### Mean nearest-neighbour distance and density across crystals of space group P6_322

Below you'll find mean nearest-neighbour distance and density for 10 crystals of space group P6_322. These are calculated values (PBEsol, run in SIESTA 5.4.2). The mean atomic mass is taken from the formula, not from any of the calculations.

```
crystal  mean nearest-neighbour distance (Å)  density (g/cm³)  mean atomic mass (u)
Zr3C                                  2.2858            6.394                 71.42
GeO2                                  1.7600            3.356                 34.88
Ni3N                                  1.8654            8.238                 47.52
Fe3N                                  1.8823            7.726                 45.39
Co3N                                  1.8547            8.482                 47.70
Pt3N                                  2.1201           18.415                149.81
Zr3N                                  2.2503            6.705                 71.92
Zr3S                                  2.4535            6.005                 76.43
Hf3CN2                                2.2744           13.561                 95.92
Zr3Se                                 2.5772            6.352                 88.16
```

The mean nearest-neighbour distance ranges from 1.7600 Å for GeO2 up to 2.5772 Å for Zr3Se. Broadly, the crystals with a higher mean atomic mass are the ones with a larger mean nearest-neighbour distance, though there are exceptions. A case that breaks the pattern is Pt3N. Its mean atomic mass is higher than that of Zr3C (149.81 u vs. 71.42 u), and still its mean nearest-neighbour distance is smaller, 2.1201 Å against 2.2858 Å for Zr3C.